# Results for point defects in crystals that contain oxygen: maximum atomic spin moment and gap between filled and empty levels

The table lists maximum atomic spin moment and gap between filled and empty levels for 16 point defects in crystals that contain oxygen, calculated with HSEsol in the unnamed plane-wave code. Before these calculations, all structures were relaxed with PBEsol.

```
crystal	crystal structure	defect	max. spin moment of an atom (μB)	gap between filled and empty levels (eV)
SrSc2ZrO6	Pmc2_1	Sc interstitial, cell of 41 atoms	0.28	0.786
AlGaO3	R-3	Co-doped, cell of 40 atoms	3.02	0.000
CaSO4	Pmn2_1	S vacancy, cell of 23 atoms	1.69	3.174
MgZn4Cd3O8	Cm	12.5% Cu	0.75	1.862
CaZn5O6	P3m1	Zn vacancy (site 3 of 5), cell of 35 atoms	0.46	0.000
Ni3TeO6	R3	Cl-doped, cell of 40 atoms	1.70	0.398
Ba2CaWO6	I4/m	F interstitial, cell of 31 atoms	0.48	3.125
MgZn2O3	I-4m2	Mg vacancy, −2.4% biaxial strain in the (001) plane, cell of 29 atoms	0.35	0.000
BaInBO3F2	P-62c	Zn-doped, cell of 48 atoms	0.21	0.000
Ba4Ta2O9	P6_3/m	Mo-doped, cell of 30 atoms	0.41	1.678
HfO2	Pca2_1	Cu-doped, cell of 24 atoms	0.42	1.232
Ba3SiO5	I4/mcm	Sb-doped, cell of 36 atoms	0.25	1.786
GeSn3O8	Cmmm	Sn vacancy (site 1 of 2), cell of 47 atoms	0.55	0.000
Li4Cd2SiGeO8	Pm	Cd vacancy (site 1 of 2), cell of 31 atoms	0.46	0.525
La5YO9	Cm	Li interstitial, cell of 31 atoms	0.03	0.827
MnCr2O4	spinel	O vacancy (site 1 of 2), cell of 27 atoms	4.04	2.534
```

The gap between filled and empty levels and the maximum atomic spin moment vary largely independently of one another across the table.